**Computed lattice parameter a and density for crystals of space group Im-3m**

Calculated lattice parameter a and density (method LDA, code Quantum ESPRESSO) are tabulated for 16 crystals of space group Im-3m. The mean atomic mass is not a result of the calculations. It follows from the formula.

| crystal | mean atomic mass (u) | a (Å) | density (g/cm³) |
|---|---|---|---|
| Al7Pt3 | 77.41 | 8.66 | 7.92 |
| Al7Pd3 | 50.81 | 8.64 | 5.24 |
| Na4Ta3NbO12 | 45.99 | 7.84 | 6.35 |
| Cs3KCl4 | 72.45 | 7.82 | 4.03 |
| CsK3Cl4 | 49.00 | 7.49 | 3.10 |
| Sc4CuAg3 | 70.87 | 6.60 | 6.55 |
| Sc4AgRh3 | 74.55 | 6.39 | 7.58 |
| YAl4Ni3 | 46.61 | 6.11 | 5.43 |
| V7Pt | 68.96 | 5.88 | 9.02 |
| V7Ru | 57.21 | 5.85 | 7.59 |
| V7Cu | 52.52 | 5.81 | 7.10 |
| Mn4Ni3Pd | 62.78 | 5.72 | 8.93 |
| Fe7Pt | 73.25 | 5.68 | 10.64 |
| Fe7Pd | 62.17 | 5.65 | 9.15 |
| Fe4Co3Pd | 63.32 | 5.65 | 9.34 |
| Fe7Co | 56.23 | 5.52 | 8.88 |

Of all entries, the lattice parameter a is largest for Al7Pt3, at 8.66 Å, and smallest for Fe7Co, at 5.52 Å. Crystals with a higher density tend to have a smaller lattice parameter a.

Al7Pt3 and YAl4Ni3 do not follow this: Al7Pt3 has the higher density (7.92 g/cm³ against 5.43 g/cm³), but its lattice parameter a is larger (8.66 Å against 6.11 Å). A further exception: Fe7Pt has the higher density (10.64 g/cm³ against 8.88 g/cm³ for Fe7Co), yet its lattice parameter a is larger (5.68 Å against 5.52 Å). Crystals that contain aluminium, 3 in total, average 7.80 Å in lattice parameter a. The remaining crystals average 6.30 Å.